The ionisation energy, minimum direct gap and electron affinity of 11 films that contain germanium were computed at the LDA level with PySCF. The table below collects the results. The crystal structures had been relaxed with PBEsol before these calculations.

| crystal | crystal structure | film | ionisation energy (eV) | minimum direct gap (eV) | electron affinity (eV) |
|---|---|---|---|---|---|
| GeO2(101) | – | 7 Å, O at the surface | 7.53 | 2.11 | 5.42 |
| Ge2SnTe2Se(010) | Cm | 8.3 Å | 4.74 | 0.37 | 4.40 |
| Ge3Se2O4(101) | – | 7 Å, Se at the surface | 5.39 | 0.77 | 4.79 |
| Ge2Sn3C(11-20) | P3m1 | 4.1 Å | 4.84 | 0.60 | 4.48 |
| GeSnO4(010) | Cmmm | 6.6 Å | 8.21 | 1.17 | 7.04 |
| Ge2SnS3(11-20) | P3m1 | 7.7 Å | 5.09 | 0.98 | 4.26 |
| Si2GeSn(11-20) | R3m | 4.1 Å, H-capped | 5.00 | 2.06 | 2.94 |
| Ge2SeS(010) | Cm | 3.8 Å | 5.31 | 1.43 | 4.37 |
| Ge2SnPb(100) | Pmn2_1 | 4.4 Å | 4.87 | 0.36 | 4.53 |
| SiGe2Pb(11-20) | R3m | 4.2 Å | 4.85 | 0.64 | 4.46 |
| GePbSeS(100) | Pmn2_1 | 6.1 Å | 4.83 | 0.84 | 4.40 |

The calculated ionisation energy was highest for GeSnO4(010) (8.21 eV) and lowest for Ge2SnTe2Se(010) (4.74 eV). Crystals with a higher ionisation energy mostly had a larger minimum direct gap as well. Ge3Se2O4(101) was an exception when compared with Si2GeSn(11-20). Its ionisation energy was higher, 5.39 eV against 5.00 eV, and yet its minimum direct gap was smaller, 0.77 eV against 2.06 eV. A similar ionisation energy did not mean a similar minimum direct gap: Ge2SnS3(11-20) and Si2GeSn(11-20) had 5.09 eV and 5.00 eV, yet 0.98 eV and 2.06 eV.